### Density, minimum direct gap and mean nearest-neighbour distance of crystals of space group C2/m that contain sulfur

VASP 6.6.1 calculations with PBE supplied the density, minimum direct gap and mean nearest-neighbour distance of the 14 crystals of space group C2/m that contain sulfur tabulated below. Unlike the other columns, the mean atomic mass requires no calculation beyond the formula.

```
crystal,density (g/cm³),minimum direct gap (eV),mean nearest-neighbour distance (Å),mean atomic mass (u)
Mg3Zn2Be3S8,2.887,1.85,2.266,30.4
Pb4SeS3,7.495,0.48,3.015,125.5
Na2LaLuS4,4.243,2.55,2.781,61.0
Al2S3,2.603,1.71,2.291,30.0
CdPb5Se2S4,7.327,0.92,2.870,119.5
Sr4ScNbS8,3.461,0.27,2.600,53.2
Cd2SeS,6.217,0.43,2.697,84.0
Mg3Zn2Hg3S8,5.132,1.58,2.414,66.4
SnPb5Se2S4,7.192,0.29,3.000,120.1
Rb2LaLuS4,4.423,2.53,2.905,76.6
Ba2YCu5S6,5.037,1.10,2.450,62.4
TaPb2SbS6,6.113,0.43,2.572,90.9
TlBiSeS,7.450,0.43,2.985,131.1
Mg3Zn2Cd3S8,4.431,1.02,2.610,49.8
```

In this set the mean nearest-neighbour distance is largest for Pb4SeS3 (3.015 Å) and smallest for Mg3Zn2Be3S8 (2.266 Å). Crystals with a larger mean nearest-neighbour distance tend to have a higher mean atomic mass as well. Compared with TaPb2SbS6, Na2LaLuS4 has a larger mean nearest-neighbour distance, 2.781 Å against 2.572 Å. Even so, its mean atomic mass of 61.0 u is lower than that of TaPb2SbS6, 90.9 u. In the comparison of Mg3Zn2Cd3S8 with Mg3Zn2Hg3S8, too, the tendency does not hold. With 2.610 Å, Mg3Zn2Cd3S8 has the larger mean nearest-neighbour distance of the two (Mg3Zn2Hg3S8: 2.414 Å), yet its mean atomic mass of 49.8 u is lower than the 66.4 u found for Mg3Zn2Hg3S8.